Table of distance to the site's neighbours and substitution energy for point defects in crystals that contain indium

For 15 point defects in crystals that contain indium I calculated the distance to the site's neighbours and substitution energy with PET-OMat-S+D3(BJ), using UPET, and collected the results below.

```
crystal      crystal structure                                                              defect  mean distance to neighbours (Å)  substitution energy (eV)
InSbTe2Se                  R3m                                           I-doped, cell of 35 atoms                            3.278                     -0.62
InAs                  wurtzite                                          Te-doped, cell of 36 atoms                            2.888                     -0.14
In6SbAs2P3                P3m1                                          Te-doped, cell of 36 atoms                            2.886                      0.03
InAgSe2                  I-42d                                          Pb-doped, cell of 32 atoms                            2.820                      1.08
InTe                         –                                   Sb-doped, sheet, cell of 36 atoms                            2.807                      1.15
Ga2In2Se3S                P3m1  Pb-doped, +1% biaxial strain in the (0001) plane, cell of 32 atoms                            2.804                      1.17
GaIn3Te2Se2               P3m1                                          Sb-doped, cell of 32 atoms                            2.803                      1.25
Ga2In2TeSe3               P3m1                                          Cd-doped, cell of 32 atoms                            2.692                      0.37
Al3InAs4                 P-43m                                          Ge-doped, cell of 32 atoms                            2.485                      1.27
GaInSe2                      –                                   Si-doped, sheet, cell of 36 atoms                            2.435                      1.08
Ga3InSe2S2                P3m1                                          Al-doped, cell of 32 atoms                            2.352                     -0.86
MgGaInO4                   R3m                                          Cd-doped, cell of 28 atoms                            2.302                      2.75
In2O3                     R-3c                                          Zn-doped, cell of 30 atoms                            2.175                      2.15
GaIn2N3                   P3m1                                          Sn-doped, cell of 36 atoms                            2.139                      0.99
GaInO3                      Cm                                          Al-doped, cell of 30 atoms                            1.826                     -2.56
```

Within this table, knowing the distance to the site's neighbours doesn't help much in guessing the substitution energy. 3 of the crystals contain oxygen. Their distance to the site's neighbours averages 2.101 Å, while the others come to 2.699 Å. The largest distance to the site's neighbours belongs to I-doped InSbTe2Se (3.278 Å), the smallest to Al-doped GaInO3 (1.826 Å).